### A table of band gap and effective electron mass for sheets that contain indium

Using SIESTA with LDA, the band gap and effective electron mass of 6 sheets that contain indium were calculated, and they are listed in the following table. All structures used here had first been relaxed with PBE+D3(BJ).

```
crystal             form  band gap (eV)  electron mass (mₑ)
GaInS2      single layer          1.953               0.205
In4Se3S         2 layers          1.040               0.157
InTe            2 layers          0.859               0.112
In4TeSeS2       2 layers          0.988               0.163
GaIn3Se3S   single layer          1.583               0.175
Ga5InSe4S2      2 layers          1.423               0.150
```

The effective electron mass of GaInS2, 0.205 mₑ, is the largest value in the table, and that of InTe, 0.112 mₑ, is the smallest. As a tendency, the effective electron mass increases with the band gap, so crystals with a larger band gap mostly show a larger effective electron mass. An exception is Ga5InSe4S2, whose band gap of 1.423 eV is larger than that of In4TeSeS2 (0.988 eV), while its effective electron mass, 0.150 mₑ, is smaller than that of In4TeSeS2, 0.163 mₑ. Grouping the crystals shows that the 3 which contain gallium reach a mean effective electron mass of 0.177 mₑ, against 0.144 mₑ for the others.